### Calculated c-axis product of resistivity and mean free path and density of crystals of space group P4/nmm

Listed below are the c-axis product of resistivity and mean free path and density of 11 crystals of space group P4/nmm. The numbers come from calculations with PBEsol as the method and VASP 6.6.1 as the code. Mean atomic masses were worked out from the formulas and do not depend on the method of calculation.

```
crystal,c-axis product of resistivity and mean free path (×10⁻¹⁶ Ω m²),mean atomic mass (u),density (g/cm³)
Ti2Pd,25.860,67.4,7.1
ZrTiGe,18.108,70.6,6.5
LaGaRu,26.097,103.2,7.8
NiPtGe,35.873,108.8,13.5
AlAgSi,24.154,54.3,5.4
NaZnSb,403.410,70.0,4.9
PdPt,4.234,150.8,17.0
LiTi,10.350,27.4,2.5
ZrWN,14.424,96.4,11.3
TiGeSb,49.716,80.8,7.3
GaBi,30.695,139.4,9.0
```

Sorting by density does not put the c-axis product of resistivity and mean free path values into any recognisable order. No crystal here exceeds NaZnSb in c-axis product of resistivity and mean free path, which reaches 403.410 ×10⁻¹⁶ Ω m², and none falls below PdPt, which comes to 4.234 ×10⁻¹⁶ Ω m².